# Table of mean nearest-neighbour distance, minimum optical phonon frequency and maximum zone-centre phonon frequency without LO shift: crystals of space group I4mm that contain oxygen

This memo covers 7 crystals of space group I4mm that contain oxygen. Their mean nearest-neighbour distance, minimum optical phonon frequency and maximum zone-centre phonon frequency without LO shift were calculated with MACE using MACE-MPA-0, and the results are tabulated below. The mean atomic mass column comes from the formula alone and involves no calculation.

| crystal | mean nearest-neighbour distance (Å) | min. optical phonon at Γ (cm⁻¹) | max. phonon at Γ, no LO shift (cm⁻¹) | mean atomic mass (u) |
|---|---|---|---|---|
| Ba3VRhO7 | 2.1779 | −250 | 559.24 | 56 |
| SrCaTiO4 | 2.0814 | −29 | 580.66 | 34 |
| YScPdO4 | 2.0972 | −40 | 692.68 | 43 |
| Ca3HfCrO7 | 2.0612 | −93 | 723.01 | 39 |
| ZrWO5 | 1.9008 | −147 | 907.11 | 51 |
| TiWO5 | 1.8793 | −134 | 919.39 | 45 |
| HfWO5 | 1.9017 | −131 | 923.73 | 63 |

A higher maximum zone-centre phonon frequency without LO shift tends to go with a smaller mean nearest-neighbour distance, although not in every case. YScPdO4 and SrCaTiO4 are an exception: the maximum zone-centre phonon frequency without LO shift of YScPdO4 is higher (692.68 cm⁻¹ against 580.66 cm⁻¹), but its mean nearest-neighbour distance of 2.0972 Å is larger than that of SrCaTiO4 (2.0814 Å). Where a single element is exchanged for its heavier group neighbour, the maximum zone-centre phonon frequency without LO shift goes up at some steps and down at others (TiWO5 919.39 cm⁻¹, ZrWO5 907.11 cm⁻¹, HfWO5 923.73 cm⁻¹).

A negative figure in the phonon frequency column marks an imaginary frequency. It follows that the structure is not stable in its present form.